## Results for crystals of space group P3m1 that contain selenium: band gaps

Calculations with G0W0@PBEsol in VASP give the band gaps of 6 crystals of space group P3m1 that contain selenium. The table collects the results. The structures used here come from an earlier relaxation with PBEsol. The mean atomic mass is not a result of the calculations. It follows directly from the formula.

<table>
<tr><th>crystal</th><th>band gap (eV)</th><th>mean atomic mass (u)</th></tr>
<tr><td>Mg4TeSeS2</td><td>2.69</td><td>46.0</td></tr>
<tr><td>Mg4TeSe3</td><td>2.91</td><td>57.7</td></tr>
<tr><td>MgZnSe2</td><td>2.82</td><td>61.9</td></tr>
<tr><td>Zn4TeSeS2</td><td>1.05</td><td>66.5</td></tr>
<tr><td>Zn2TeSe</td><td>1.29</td><td>84.3</td></tr>
<tr><td>BaTiSe3</td><td>1.13</td><td>84.4</td></tr>
</table>

An inverse trend is visible. Crystals with a higher mean atomic mass mostly show a smaller band gap. Mg4TeSe3 is an exception. Its mean atomic mass is higher than that of Mg4TeSeS2 (57.7 u against 46.0 u). Yet its band gap, 2.91 eV, is larger than that of Mg4TeSeS2, 2.69 eV. We may divide the table into two groups. The 3 crystals that contain magnesium have a mean band gap of 2.81 eV. The others have one of 1.16 eV. The band gap reaches its maximum for Mg4TeSe3 and its minimum for Zn4TeSeS2. The two values are 2.91 eV and 1.05 eV.